Calculated effective electron mass, mean nearest-neighbour distance and formation energy for crystals that contain tantalum

Each row of the table is one of 8 crystals that contain tantalum. The columns hold effective electron mass, mean nearest-neighbour distance and formation energy, and these were computed in SIESTA 5.4.2 with BLYP.

| crystal | electron mass (mₑ) | mean nearest-neighbour distance (Å) | formation energy (eV/atom) |
|---|---|---|---|
| YTaO4 (P2/c) | 1.90 | 2.00 | -3.5918 |
| Ta2O5 (Pmmn) | 0.48 | 1.93 | -3.0788 |
| Ta2O5 (Pbam) | 0.72 | 1.88 | -3.0442 |
| TaNbO5 (Pmc2_1) | 0.75 | 1.88 | -2.9380 |
| KNaTaNbO6 (R3) | 0.63 | 2.09 | -2.8017 |
| ScTaPd2Si2 (R3m) | 1.10 | 2.60 | -0.5487 |
| ScTaPd2Ge2 (R3m) | 1.06 | 2.63 | -0.5358 |
| ScTaPd2Pb2 (R3m) | 0.60 | 2.78 | -0.2675 |

For most crystals here, the formation energy and the mean nearest-neighbour distance change in the same direction. A higher formation energy usually comes with a larger mean nearest-neighbour distance. Not every pair fits. Compare TaNbO5 (formation energy -2.9380 eV/atom, mean nearest-neighbour distance 1.88 Å) with YTaO4 (formation energy -3.5918 eV/atom, mean nearest-neighbour distance 2.00 Å). The formation energy is higher for TaNbO5, and yet the mean nearest-neighbour distance is smaller. Of the crystals in the table, 5 contain oxygen. These have a mean formation energy of -3.0909 eV/atom. The other crystals have a mean of -0.4507 eV/atom. The formation energy is highest for ScTaPd2Pb2 (-0.2675 eV/atom) and lowest for YTaO4 (-3.5918 eV/atom).